## Results for crystals of four elements: minimum direct gap and effective electron mass

GPAW was used with PBEsol+D3 to calculate the minimum direct gap and effective electron mass of 8 crystals of four elements. The table gives the results. Relaxation of the structures was done first, with PBEsol. The mean atomic mass was worked out from the formula. The calculations did not produce it.

```
crystal       structure  minimum direct gap (eV)  mean atomic mass (u)  electron mass (mₑ)
KCuH2O2              C2                    2.442                 22.78                0.88
NaCuH2O2             C2                    2.291                 20.09                1.10
Cs2InAgF6         Fm-3m                    1.861                 60.25                0.42
RbCuH2O2             C2                    2.393                 30.50                0.78
CsCuH2O2             C2                    2.490                 38.41                0.67
Rb2InAgF6         Fm-3m                    1.526                 50.76                0.45
Cs2Pb2Br3Cl3      P-4m2                    1.554                102.63                0.22
MgGa4CdO8         F-43m                    2.290                 38.83                0.24
```

For CsCuH2O2, the minimum direct gap is 2.490 eV. No other crystal here reaches that. At the other end stands Rb2InAgF6, with 1.526 eV. In most pairs of crystals, the one with the larger minimum direct gap has the lower mean atomic mass. CsCuH2O2 is an exception. Its minimum direct gap is larger than that of NaCuH2O2, 2.490 eV against 2.291 eV. Yet its mean atomic mass is higher, 38.41 u against 20.09 u.